## A table of ionisation energy, electron affinity, surface energy and band gap for films that contain aluminium

For this exercise we take 17 films that contain aluminium and tabulate their ionisation energy, electron affinity, surface energy and band gap, values that were calculated with r2SCAN using GPAW.

```
crystal	crystal structure	film	ionisation energy (eV)	electron affinity (eV)	surface energy (J/m²)	band gap (eV)
AlIn2Sb3(100)	I-4m2	9.2 Å	4.88	3.8	0.496	1.033
AlInAs2(11-20)	R3m	4.2 Å	5.66	3.6	0.549	2.099
Al2InSb3(100)	I-4m2	8.9 Å	4.98	4.0	0.564	0.998
AlGaBAs3(11-20)	P3m1	5.8 Å	4.77	4.2	0.605	0.531
Al2InSbAs2(100)	Imm2	8.4 Å	5.17	4.0	0.623	1.169
AlGaSbAs(11-20)	R3m	8.3 Å	5.17	4.0	0.637	1.150
AlGaInAs3(11-20)	P3m1	8.2 Å	5.37	3.9	0.653	1.465
Al2SbAs(11-20)	P3m1	6.3 Å	5.36	4.5	0.655	0.898
Al2GaAs3(11-20)	P3m1	8.0 Å	5.53	4.1	0.800	1.465
Al4GaAs5(010)	Cm	6.0 Å	5.59	4.9	0.880	0.654
AlP(10-10)	wurtzite	16.7 Å	5.90	3.7	0.915	2.154
Al2InP3(100)	Imm2	5.9 Å	5.70	4.8	0.975	0.871
Al2B3As5(100)	C2	8.2 Å	4.78	3.9	1.525	0.875
AlBN2(11-20)	R3m	4.3 Å	4.98	3.3	1.776	1.645
AlB2N3(010)	Cc	12.1 Å	5.49	2.4	2.361	3.046
AlN(110)	rock salt	21.5 Å	4.73	3.1	3.476	1.679
ScAl5N6(010)	C2/m	8.8 Å	4.85	3.7	3.598	1.175
```

- The electron affinity ranges from 2.4 eV for AlB2N3(010) up to 4.9 eV for Al4GaAs5(010).
- If we order the crystals by electron affinity, the band gap mostly decreases along the list, so a larger electron affinity tends to come with a smaller band gap.
- Al2GaAs3(11-20) and AlIn2Sb3(100) go against this tendency. Al2GaAs3(11-20) has the larger electron affinity (4.1 eV against 3.8 eV), yet its band gap is larger: 1.465 eV against 1.033 eV.
- The 4 crystals that contain nitrogen have a mean electron affinity of 3.1 eV, while the others average 4.1 eV.